Each row holds one of 9 crystals that contain zirconium, together with its elastic constant C11 and elastic constant C13. The values come from rigid-ion Morse calculations run in LAMMPS.

\begin{tabular}{lrr}
\hline
crystal & C11 (GPa) & C13 (GPa) \\
\hline
ZrTiCo2O6 (R3) & 296 & 74.71 \\
Sr2ZrSnO6 (P4mm) & 349 & 80.16 \\
Zr2CoNiO6 (R3) & 285 & 90.88 \\
Ca3ZrTi2O9 (P4/mmm) & 350 & 97.08 \\
Ba3ZrSn2O9 (P-3m1) & 286 & 99.83 \\
Zr2SiGeO8 (I-4m2) & 478 & 135.26 \\
BaZrAl2O6 (P4/mmm) & 230 & 137.81 \\
SrZrAl2O6 (P4/mmm) & 263 & 142.01 \\
CaZrAl2O6 (P4/mmm) & 300 & 146.58 \\
\hline
\end{tabular}

Of all entries, Zr2SiGeO8 has the highest elastic constant C11 (478 GPa) and BaZrAl2O6 the lowest (230 GPa). Between elastic constant C13 and elastic constant C11 there is no evident trend across the listed crystals. Averaged over the 3 crystals that contain aluminium, the elastic constant C11 is 264 GPa, against 341 GPa for the rest. A close match in elastic constant C13 does not mean a close match in elastic constant C11. Zr2SiGeO8 has 135.26 GPa and BaZrAl2O6 137.81 GPa, yet the elastic constant C11 is 478 GPa for the one and 230 GPa for the other.